Minimum direct gap, electron affinity and ionisation energy of films with (11-20) faces that contain phosphorus

This screening covered 9 films with (11-20) faces that contain phosphorus. Their minimum direct gap, electron affinity and ionisation energy were computed with r2SCAN in GPAW and are collected in the table. The crystal structures used here had been relaxed beforehand with PBE.

\begin{tabular}{lrrrrr}
\hline
crystal & crystal structure & film & minimum direct gap (eV) & electron affinity (eV) & ionisation energy (eV) \\
\hline
CaCuP(11-20) & P6\_3/mmc & 6.1 Å & 0.752 & 3.49 & 4.247 \\
Li4CdP2(11-20) & R-3m & 6.6 Å & 1.354 & 3.21 & 4.353 \\
Li2ZnCdP2(11-20) & R3m & 8.4 Å & 1.449 & 2.94 & 4.389 \\
Al2Ga2BiSbP2(11-20) & – & 8 Å, Bi at the surface & 1.347 & 3.65 & 4.993 \\
InBP2(11-20) & – & 7 Å, P at the surface & 1.193 & 4.21 & 5.011 \\
GaInAsP(11-20) & R3m & 6.2 Å & 0.874 & 4.64 & 5.354 \\
AlInAsP(11-20) & R3m & 12.4 Å & 1.562 & 4.00 & 5.358 \\
Al2GaAsP2(11-20) & P3m1 & 5.9 Å & 0.752 & 5.00 & 5.678 \\
GaAlP2(11-20) & P3m1 & 7.8 Å & 2.242 & 3.87 & 5.982 \\
\hline
\end{tabular}

Crystals with a higher ionisation energy tend to have a larger electron affinity as well, though not without exceptions. Compare GaAlP2(11-20) and GaInAsP(11-20). The ionisation energy of GaAlP2(11-20) (5.982 eV) is higher than that of GaInAsP(11-20) (5.354 eV), but the electron affinity of GaAlP2(11-20) (3.87 eV) is smaller than that of GaInAsP(11-20) (4.64 eV).

The tendency fails for Li2ZnCdP2(11-20) and CaCuP(11-20) as well. Although Li2ZnCdP2(11-20) is the one with the higher ionisation energy, at 4.389 eV versus 4.247 eV, its electron affinity of 2.94 eV is smaller than the 3.49 eV of CaCuP(11-20). If we split the table into crystals that contain arsenic and those that do not, the 3 in the first group have a mean electron affinity of 4.55 eV and the rest a mean of 3.56 eV.